Computed density of states near the Fermi level and work function for films with (001) faces

This table gives calculated values, not measured ones: the density of states near the Fermi level and work function of 8 films with (001) faces, obtained with rev-vdW-DF2 in CP2K. The crystal structures come from a prior relaxation with r2SCAN.

```
crystal        crystal structure    film  DOS within 0.2 eV of the Fermi level (states/eV per atom)  work function (eV)
HfSi(001)                   Pnma  10.4 Å                                                      0.617                 4.3
TiSi(001)                   Pnma   9.9 Å                                                      0.862                 4.3
ZrAg(001)                 P4/nmm  19.6 Å                                                      0.907                 4.1
ScBN2(001)                  C2/m   4.9 Å                                                      0.146                 4.8
MgAl2Cu(001)                Cmcm   7.0 Å                                                      0.387                 4.1
Ta3Si5Ge(001)                 C2   6.6 Å                                                      0.689                 4.6
Pd4S(001)                P-42_1c  11.1 Å                                                      0.611                 4.7
TiCu(001)                 P4/nmm   5.8 Å                                                      2.273                 3.8
```

A larger work function tends to go with a lower density of states near the Fermi level in this table. Counter to this tendency, the density of states near the Fermi level of Ta3Si5Ge(001) (0.689 states/eV per atom) is higher than that of MgAl2Cu(001) (0.387 states/eV per atom), even though the work function of Ta3Si5Ge(001) is larger (4.6 eV vs 4.1 eV). The largest work function belongs to ScBN2(001) (4.8 eV), the smallest to TiCu(001) (3.8 eV).